Surface energy, density of states near the Fermi level and net spin moment per atom of films that contain manganese

The table summarizes the surface energy, density of states near the Fermi level and net spin moment per atom computed for 8 films that contain manganese, using the PBEsol method as implemented in VASP 6.6.1.

| crystal | crystal structure | film | surface energy (J/m²) | DOS within 0.2 eV of the Fermi level (states/eV per atom) | net moment per atom (μB) |
|---|---|---|---|---|---|
| MnFe2Co(110) | P4/mmm | 3.9 Å | 2.91 | 1.407 | 2.512 |
| MnFeCo(100) | I4mm | 4.2 Å | 2.79 | 1.346 | 2.478 |
| Mn2Co2SiGe(11-20) | P-6m2 | 4.0 Å | 2.11 | 0.974 | 1.204 |
| Mn2ZnAl(110) | P4/mmm | 3.8 Å | 2.03 | 1.050 | 1.684 |
| Mn2Ga5(100) | P4/mbm | 13.0 Å | 1.37 | 0.446 | 0.654 |
| CsMn2P2(101) | I4/mmm | 7.3 Å | 0.96 | 0.436 | 0.974 |
| MnSn2(101) | I4/mcm | 4.1 Å | 0.94 | 0.692 | 0.974 |
| MnSe(10-10) | NiAs type | 13.1 Å | 0.62 | 0.656 | 2.018 |

With 2.512 μB, the net spin moment per atom of MnFe2Co(110) is the largest in the set. The smallest net spin moment per atom, 0.654 μB, is calculated for Mn2Ga5(100). Crystals with a higher density of states near the Fermi level tend to show a larger net spin moment per atom as well. An exception is provided by Mn2Co2SiGe(11-20) and MnSe(10-10): Mn2Co2SiGe(11-20) has the higher density of states near the Fermi level (0.974 states/eV per atom against 0.656 states/eV per atom), yet its net spin moment per atom is smaller (1.204 μB against 2.018 μB).